For 9 crystals that contain zinc, the density and mean nearest-neighbour distance were calculated with SevenNet-l3i5 using SevenNet and are given below. Unlike the other columns, the mean atomic mass comes directly from the formula, not from the calculations.

| crystal | density (g/cm³) | mean atomic mass (u) | mean nearest-neighbour distance (Å) |
|---|---|---|---|
| Y6ZnAg (P-6m2) | 5.36 | 88 | 3.26 |
| ZnPbSeS (P4/mmm) | 6.73 | 96 | 2.84 |
| Mg3ZnTe4 (P-43m) | 4.03 | 81 | 2.75 |
| Mg3ZnS4 (Pm-3m) | 3.13 | 33 | 2.60 |
| Zn2Be2TeSe3 (Pmm2) | 4.85 | 64 | 2.35 |
| ZnCdO2 (P4/mmm) | 7.17 | 52 | 2.30 |
| ZnNiO2 (R-3m) | 6.62 | 39 | 2.13 |
| La2TiZnO6 (R-3) | 6.41 | 49 | 2.07 |
| Zn3GaInO6 (R3m) | 5.86 | 43 | 2.00 |

A higher mean atomic mass mostly goes with a larger mean nearest-neighbour distance. La2TiZnO6 departs from this trend: its mean atomic mass of 49 u exceeds the 33 u of Mg3ZnS4, yet its mean nearest-neighbour distance of 2.07 Å is smaller than the 2.60 Å of Mg3ZnS4. Among these crystals, the mean nearest-neighbour distance of Y6ZnAg is largest, at 3.26 Å. That of Zn3GaInO6 is smallest, at 2.00 Å.